For this exercise we computed the lattice parameter b, lattice parameter a and density of 6 crystals of space group Pbam that contain oxygen with SevenNet-0, using SevenNet, and collected the results in the following table.

\begin{tabular}{lrrr}
\hline
crystal & b (Å) & a (Å) & density (g/cm³) \\
\hline
Zn2SiO4 & 9.46 & 5.000 & 5.555 \\
Ca2PbO4 & 9.94 & 5.887 & 5.824 \\
Mg2SnO4 & 9.94 & 5.213 & 4.763 \\
Cd2SnO4 & 10.11 & 5.657 & 7.269 \\
PbZrO3 & 11.94 & 6.005 & 7.710 \\
Ta2O5 & 11.94 & 5.935 & 5.647 \\
\hline
\end{tabular}

As for the density, the two ends of the range are marked by PbZrO3 with 7.710 g/cm³ and by Mg2SnO4 with 4.763 g/cm³. There is a general tendency in the table for the density to increase as the lattice parameter a increases. Not every pair follows the trend. Compare Ta2O5 and Cd2SnO4: the lattice parameter a is 5.935 Å for Ta2O5 and 5.657 Å for Cd2SnO4, while the density is 5.647 g/cm³ and 7.269 g/cm³, so here the density is lower for the crystal whose lattice parameter a is larger.